## Density, lattice parameter a and band gap of crystals of space group Amm2

The table lists density, lattice parameter a and band gap for 6 crystals of space group Amm2. All values were calculated with revPBE in GPAW. Calculations of this kind do not show whether all of these crystals can be made, and some exist only on paper.

```
crystal	density (g/cm³)	a (Å)	band gap (eV)
AlNi	5.61	3.61	0.000
HfTiSi4	5.98	3.63	0.000
AlGa3Bi2P2	5.46	4.23	0.000
AlGa3Sb2P2	4.36	4.17	0.168
AlGa3As2P2	4.06	4.01	0.958
NaNbO3	4.18	3.94	2.371
```

Crystals with a higher density mostly have a smaller band gap. The trend does not hold for NaNbO3 and AlGa3As2P2. Although the density of NaNbO3 is higher (4.18 g/cm³ versus 4.06 g/cm³), its band gap is larger (2.371 eV versus 0.958 eV). Along the series AlGa3As2P2 0.958 eV, AlGa3Sb2P2 0.168 eV, AlGa3Bi2P2 0.000 eV, where one element moves down its group, the band gap falls at each step.